A table of films that contain aluminium with their band gap, electron affinity and ionisation energy

For 12 films that contain aluminium, the band gap, electron affinity and ionisation energy given below were calculated with LAK using VASP. All structures were taken after a relaxation with PBEsol.

| crystal | crystal structure | film | band gap (eV) | electron affinity (eV) | ionisation energy (eV) |
|---|---|---|---|---|---|
| LiAlO2(001) | P4_12_12 | 6.3 Å | 4.409 | 2.31 | 6.7 |
| ScAlN2(001) | I4_1/amd | 4.2 Å | 1.418 | 2.38 | 3.8 |
| AlGa2N3(010) | Immm | 8.3 Å | 1.704 | 2.97 | 4.7 |
| AlN(110) | rock salt | 21.5 Å | 1.696 | 3.00 | 4.7 |
| Al2PN(11-20) | P3m1 | 6.9 Å | 2.190 | 3.41 | 5.6 |
| AlGaCu2O4(001) | Pnnm | 5.8 Å | 1.392 | 3.46 | 4.9 |
| AlGa2SbAs2(010) | Imm2 | 4.1 Å | 1.425 | 3.67 | 5.1 |
| AlInP2(11-20) | R3m | 8.0 Å | 1.994 | 3.93 | 5.9 |
| Al3Sb2P(100) | Imm2 | 8.4 Å | 1.333 | 4.04 | 5.4 |
| AlSb(110) | zinc blende | 15.2 Å | 0.910 | 4.09 | 5.0 |
| Al3BiAs2(100) | I-4m2 | 10.4 Å | 0.464 | 4.21 | 4.7 |
| AlIn2N3(110) | – | 11 Å, Al at the surface | 0.764 | 4.72 | 5.5 |

Of all entries, LiAlO2(001) has the largest band gap (4.409 eV) and Al3BiAs2(100) has the smallest (0.464 eV). The band gap and the electron affinity tend to move in opposite directions: a larger band gap usually means a smaller electron affinity. AlInP2(11-20) and ScAlN2(001) go against this tendency: AlInP2(11-20) has the larger band gap (1.994 eV against 1.418 eV), yet its electron affinity, 3.93 eV, is larger than that of ScAlN2(001), 2.38 eV. With band gaps of 1.418 eV and 1.425 eV, ScAlN2(001) and AlGa2SbAs2(010) are almost equal in this respect. Their electron affinities, 2.38 eV and 3.67 eV, are not.